# Comparing minimum direct gap and electron affinity in films with (11-20) faces

Each row is one of 8 films with (11-20) faces, with its minimum direct gap and electron affinity as calculated with PW91 in GPAW. These calculations start from structures relaxed earlier with another method, namely PBEsol.

| crystal | crystal structure | film | minimum direct gap (eV) | electron affinity (eV) |
|---|---|---|---|---|
| SrCaF4(11-20) | R-3m | 7.9 Å | 5.570 | 1.1 |
| Zn2SeS(11-20) | R3m | 3.9 Å | 2.638 | 3.3 |
| GaInSbP(11-20) | R3m | 4.2 Å | 1.697 | 3.5 |
| Al2GaAsP2(11-20) | P3m1 | 3.9 Å | 2.132 | 3.8 |
| ZnCdHgSe3(11-20) | P3m1 | 4.2 Å | 1.725 | 3.9 |
| GeTe(11-20) | R3m | 4.2 Å | 0.637 | 4.1 |
| Si2GeC(11-20) | R3m | 3.5 Å | 1.055 | 4.1 |
| ZnHgSe2(11-20) | P3m1 | 8.3 Å | 1.290 | 4.4 |

Broadly, crystals with a larger electron affinity have a smaller minimum direct gap, though not every pair follows this. One exception is ZnHgSe2(11-20) against GeTe(11-20): ZnHgSe2(11-20) has the larger electron affinity (4.4 eV against 4.1 eV), yet its minimum direct gap is larger, 1.290 eV against 0.637 eV. Nothing in the table has an electron affinity above that of ZnHgSe2(11-20), 4.4 eV, or below that of SrCaF4(11-20), 1.1 eV.